# Calculated change in volume per atom, distance to the site's neighbours and density of states near the Fermi level of point defects in crystals that contain oxygen

Calculated with r2SCAN in VASP 6.6.1, the change in volume per atom, distance to the site's neighbours and density of states near the Fermi level of 10 point defects in crystals that contain oxygen are set out below.

```
crystal    crystal structure                      defect  change in volume (%)  mean distance to neighbours (Å)  DOS within 0.4 eV of the Fermi level (states/eV per atom)
InSnO4                 I-4m2  Pb-doped, cell of 30 atoms                   1.6                            2.152                                                       1.05
Sr2FeClO3             P4/nmm                     8.33% N                  -0.1                            1.760                                                       0.14
RuWO4                   Cmmm                       25% P                  23.3                            2.336                                                       0.38
ZrTi2O                  Cmmm                     12.5% W                  -2.4                            3.059                                                       0.69
SrRuO3                I4/mcm                     16.7% N                  -0.4                            1.789                                                       0.29
BaRuO3                  R-3m  Bi-doped, cell of 30 atoms                   6.8                            2.313                                                       0.56
SrCu2O3                 Cmmm                     16.7% F                   2.0                            2.105                                                       0.31
BaBiO3                  C2/m                     8.33% N                  -1.3                            2.136                                                       0.11
InAuO2                  R-3m                     12.5% N                  -0.4                            2.123                                                       0.35
CoPtO2                  R-3m                    14.3% Ag                   0.9                            2.098                                                       0.16
```

Where the density of states near the Fermi level is higher, the distance to the site's neighbours is generally larger too. Compare SrRuO3 with 16.7% N with BaBiO3 with 8.33% N: the density of states near the Fermi level is 0.29 states/eV per atom for SrRuO3 with 16.7% N and 0.11 states/eV per atom for BaBiO3 with 8.33% N, so higher for SrRuO3 with 16.7% N, whereas the distance to the site's neighbours of SrRuO3 with 16.7% N, 1.789 Å, is smaller than that of BaBiO3 with 8.33% N, 2.136 Å. The density of states near the Fermi level ranges from 0.11 states/eV per atom for BaBiO3 with 8.33% N to 1.05 states/eV per atom for Pb-doped InSnO4.